## Calculated formation energy, lattice parameter a and net spin moment per atom for crystals of space group P3m1 that contain tellurium

I ran 6 crystals of space group P3m1 that contain tellurium through VASP 6.6.1 at the rev-vdW-DF2 level. The table gives their formation energy, lattice parameter a and net spin moment per atom.

```
crystal      formation energy (eV/atom)  a (Å)  net moment per atom (μB)
Sc2MnGeTe5                       -0.665  4.120                       0.5
V2W2Te7Se                        -0.220  3.522                       0.1
VWTe3Se                          -0.276  3.496                       0.1
VW3Te4Se4                        -0.329  3.423                       0.1
Re4Te2Se3S3                      -0.106  3.299                       0.0
MgTiGe2Te5                       -0.367  4.073                       0.0
```

There is a rough inverse trend. A larger lattice parameter a mostly comes with a lower formation energy. It doesn't hold for every pair. V2W2Te7Se has a lattice parameter a of 3.522 Å and VW3Te4Se4 one of 3.423 Å. Still, the formation energy of V2W2Te7Se (-0.220 eV/atom) is higher than that of VW3Te4Se4 (-0.329 eV/atom). Of these crystals, 3 contain vanadium. Their mean lattice parameter a is 3.480 Å, against 3.831 Å for the rest.